# Table of volume per atom and density for crystals that contain zinc

The table below lists the volume per atom and density of 17 crystals that contain zinc, calculated with Stillinger-Weber in LAMMPS 22 Jul 2025.

```
crystal             volume per atom (Å³)  density (g/cm³)
Zn4TeS3 (P-43m)                     22.1             4.55
ZnCd3S4 (P-4m2)                     23.4             4.70
ZnCd5S6 (Cm)                        23.9             4.74
Zn8Se5S3 (R3m)                      21.7             4.85
ZnCd3SeS3 (Ima2)                    24.3             4.94
Zn6TeSe3S2 (Cm)                     22.8             4.98
Zn2Cd9HgS12 (Cm)                    24.0             4.99
Zn4TeSe2S (Aem2)                    23.5             5.11
Zn3HgS4 (Pm)                        21.1             5.17
ZnCd2Te2S (Imm2)                    28.8             5.56
Zn4CdTe3Se2 (Cm)                    26.9             5.64
ZnTe (P3m1)                         28.4             5.64
Zn3HgSe2S2 (P3m1)                   22.7             5.66
ZnCd3Te3S (Amm2)                    29.9             5.67
ZnCd2TeSe2 (Cm)                     27.9             5.72
Zn2Cd4Te5Se (Pmm2)                  31.0             5.80
ZnCdHgTe3 (Cc)                      31.9             6.60
```

On the whole, density increases along with volume per atom: where the volume per atom is larger, the density is usually higher too. An exception is found for ZnCd5S6 and Zn3HgS4: ZnCd5S6 has the larger volume per atom of the two (23.9 Å³ against 21.1 Å³), yet its density is lower (4.74 g/cm³ against 5.17 g/cm³). A further exception is found for ZnCd3SeS3 and Zn3HgSe2S2: ZnCd3SeS3 has the larger volume per atom of the two (24.3 Å³ against 22.7 Å³), yet its density is lower (4.94 g/cm³ against 5.66 g/cm³). Density is the mean atomic mass divided by the volume per atom. With the mass in u and the volume in Å³, the quotient is multiplied by 1.6605 to obtain g/cm³. Of the crystals listed, 12 contain sulfur. Their mean volume per atom is 24.0 Å³, against 29.2 Å³ for the remainder. The smallest volume per atom is obtained for Zn3HgS4 (21.1 Å³) and the largest volume per atom for ZnCdHgTe3 (31.9 Å³).